Point defects in crystals that contain sulfur: distance to the site's neighbours and density of states near the Fermi level

This table gives 8 point defects in crystals that contain sulfur and their distance to the site's neighbours and density of states near the Fermi level. All values come from PBEsol calculations run in the unnamed plane-wave code.

```
crystal,crystal structure,defect,mean distance to neighbours (Å),DOS within 0.4 eV of the Fermi level (states/eV per atom)
BaMo6S8,R-3,16.7% Bi,3.157,0.44
Zr5S8,R-3m,"Cl-doped, cell of 52 atoms",2.730,0.40
TaWMoS6,–,"Br-doped, sheet, cell of 45 atoms",2.620,0.29
Cu3SbS4,I-42m,"Bi-doped, cell of 32 atoms",2.610,0.41
Nb3S4,P6_3/m,"Ta-doped, cell of 28 atoms",2.596,0.40
HfWTe3S,–,"25% Ta, sheet",2.397,0.52
NiCuS2,P3m1,"Zn-doped, cell of 36 atoms",2.348,0.49
CoS2,Pa-3,6.25% Se,2.319,0.60
```

The smallest distance to the site's neighbours is found for CoS2 with 6.25% Se, with 2.319 Å. The largest is found for BaMo6S8 with 16.7% Bi, with 3.157 Å. The distance to the site's neighbours and the density of states near the Fermi level tend to move in opposite directions. A larger distance to the site's neighbours usually goes with a lower density of states near the Fermi level. Compare BaMo6S8 with 16.7% Bi and Ta-doped Nb3S4. The distance to the site's neighbours is 3.157 Å for BaMo6S8 with 16.7% Bi and 2.596 Å for Ta-doped Nb3S4. The density of states near the Fermi level is 0.44 states/eV per atom for BaMo6S8 with 16.7% Bi and 0.40 states/eV per atom for Ta-doped Nb3S4. So BaMo6S8 with 16.7% Bi has the larger distance to the site's neighbours but the higher density of states near the Fermi level.